## A survey of crystals of three elements: computed densities of states near the Fermi level

The following table reports calculated values of the densities of states near the Fermi level for 11 crystals of three elements, obtained at the PBE+D3(BJ) level in GPAW 26.7.0. Structural relaxation preceded the calculations and was performed with r2SCAN. The mean atomic mass given in the table is not a calculated result but follows directly from the chemical formula.

```
crystal    structure  DOS within 0.2 eV of the Fermi level (states/eV per atom)  mean atomic mass (u)
GeSn4C3         Amm2                                                      0.086                  72.9
GeSnPb4         P3m1                                                      0.225                 170.0
Cu4SnN4        P-43m                                                      0.707                  47.7
Ga4BiAs3        Pmm2                                                      0.015                  89.1
Si4GeC3         Amm2                                                      0.100                  27.6
ZnAl6Hg       P4/mmm                                                      0.368                  53.5
Cu4SnAs4       P-43m                                                      0.495                  74.7
Cu3Ag3Sn2         Pm                                                      0.258                  94.0
GePb4C3         Amm2                                                      0.188                 117.2
In2TeO2       I4/mmm                                                      0.205                  77.8
SrZn2Sb2       P-3m1                                                      0.035                  92.4
```

The mean atomic masses do not follow the densities of states near the Fermi level in any recognisable way across these crystals. The 3 crystals that contain copper have a mean density of states near the Fermi level of 0.487 states/eV per atom, compared with 0.153 states/eV per atom for the remainder. The density of states near the Fermi level spans the range from 0.015 states/eV per atom for Ga4BiAs3 to 0.707 states/eV per atom for Cu4SnN4.